A table of point defects in crystals that contain zinc with their distance to the site's neighbours and change in volume per atom

The table lists 13 point defects in crystals that contain zinc with their distance to the site's neighbours and change in volume per atom. All values were calculated with PBE+D3(BJ) in CP2K 2026.2.

<table>
<tr><th>crystal</th><th>crystal structure</th><th>defect</th><th>mean distance to neighbours (Å)</th><th>change in volume (%)</th></tr>
<tr><td>ZnCd2Hg3Se6</td><td>Cm</td><td>8.33% Cl</td><td>2.937</td><td>2.0</td></tr>
<tr><td>ZnCd2HgTe4</td><td>I-4</td><td>Ga-doped, cell of 32 atoms</td><td>2.782</td><td>-0.1</td></tr>
<tr><td>ZnTe</td><td>zinc blende</td><td>6.25% Al</td><td>2.682</td><td>1.2</td></tr>
<tr><td>Zn2HgTe2Se</td><td>I-4m2</td><td>Li-doped, cell of 30 atoms</td><td>2.639</td><td>-2.0</td></tr>
<tr><td>MgZn2Cd2Te5</td><td>Imm2</td><td>20% As</td><td>2.558</td><td>-4.7</td></tr>
<tr><td>Rb2Zn3GeAs4</td><td>C222</td><td>12.5% S</td><td>2.541</td><td>0.4</td></tr>
<tr><td>Zn6SeS5</td><td>P3m1</td><td>Ga-doped, cell of 36 atoms</td><td>2.469</td><td>1.2</td></tr>
<tr><td>Zn4Se3S</td><td>Cm</td><td>16.7% As</td><td>2.418</td><td>-0.2</td></tr>
<tr><td>ZnGeAs2</td><td>I-42d</td><td>25% Cu</td><td>2.370</td><td>-1.5</td></tr>
<tr><td>Zn6TeSeS4</td><td>P3m1</td><td>4.17% Al</td><td>2.356</td><td>0.9</td></tr>
<tr><td>Zn5CdS6</td><td>R3m</td><td>20% Al</td><td>2.325</td><td>1.8</td></tr>
<tr><td>Zn2In2CdO6</td><td>R3m</td><td>25% Ga</td><td>1.985</td><td>-0.3</td></tr>
<tr><td>ZnGeN2</td><td>P3m1</td><td>11.1% Al</td><td>1.890</td><td>0.1</td></tr>
</table>

ZnCd2Hg3Se6 with 8.33% Cl has the largest distance to the site's neighbours in the table, at 2.937 Å. ZnGeN2 with 11.1% Al has the smallest distance to the site's neighbours, at 1.890 Å. Do not look for a pattern between change in volume per atom and distance to the site's neighbours here. The table shows none.